I ran rev-vdW-DF2 calculations in CP2K for 9 crystals of three elements, and the table gives the resulting minimum direct gap, formation energy and mean nearest-neighbour distance.

| crystal | structure | minimum direct gap (eV) | formation energy (eV/atom) | mean nearest-neighbour distance (Å) |
|---|---|---|---|---|
| In2SeS | P-6m2 | 0.260 | -0.57 | 2.621 |
| Mg3ZnSe4 | R-3m | 1.008 | -1.01 | 2.740 |
| W4Se5S3 | P3m1 | 1.125 | -0.71 | 2.488 |
| Mg3HgSe4 | P-43m | 1.159 | -0.93 | 2.619 |
| Mo2SeS3 | Pmm2 | 1.163 | -0.94 | 2.444 |
| ZrPdSi | half-Heusler | 1.213 | -0.75 | 2.640 |
| Mg2SbN3 | Cmc2_1 | 1.327 | -0.40 | 2.044 |
| WMo3S8 | P-6m2 | 1.546 | -1.04 | 2.422 |
| Na4H3F | Pm-3m | 4.857 | -0.79 | 2.392 |

The smallest minimum direct gap belonged to In2SeS (0.260 eV) and the largest minimum direct gap to Na4H3F (4.857 eV). The minimum direct gap and the mean nearest-neighbour distance tended to move in opposite directions: where the minimum direct gap was larger, the mean nearest-neighbour distance was mostly smaller.

ZrPdSi and W4Se5S3 did not fit this. The minimum direct gap of ZrPdSi was larger (1.213 eV against 1.125 eV), but its mean nearest-neighbour distance was larger, 2.640 Å against 2.488 Å. I split the table into the 5 crystals that contain selenium and the remainder. The mean minimum direct gap was 0.943 eV for the first group and 2.236 eV for the second.